Crystals of space group Immm: density of states near the Fermi level and Fermi velocity

For this exercise I calculated the density of states near the Fermi level and Fermi velocity of 9 crystals of space group Immm with r2SCAN, running GPAW, and collected the results in the table below. I took crystal structures that had already been relaxed with PBEsol. I did not calculate the mean atomic mass. It comes directly from the chemical formula.

| crystal | mean atomic mass (u) | DOS within 0.2 eV of the Fermi level (states/eV per atom) | mean Fermi velocity (×10⁵ m/s) |
|---|---|---|---|
| LiGe | 40 | 0.16 | 6.96 |
| GaSb | 96 | 0.35 | 13.12 |
| ZrVSi2 | 50 | 0.49 | 5.26 |
| WMo3 | 118 | 0.51 | 7.75 |
| NbPt2 | 161 | 0.51 | 6.57 |
| TiVSi2 | 39 | 0.56 | 4.59 |
| NbVSi2 | 50 | 0.57 | 5.75 |
| Fe2Pd | 73 | 0.72 | 4.09 |
| Ni2Pd | 75 | 1.24 | 3.02 |

Crystals with a higher density of states near the Fermi level mostly have a lower Fermi velocity. Among the exceptions I count WMo3 and ZrVSi2. Here the crystal with the higher density of states near the Fermi level, WMo3 (0.51 states/eV per atom against 0.49 states/eV per atom), has the higher Fermi velocity (7.75 ×10⁵ m/s against 5.26 ×10⁵ m/s). No crystal in the table has a Fermi velocity above that of GaSb (13.12 ×10⁵ m/s) or below that of Ni2Pd (3.02 ×10⁵ m/s).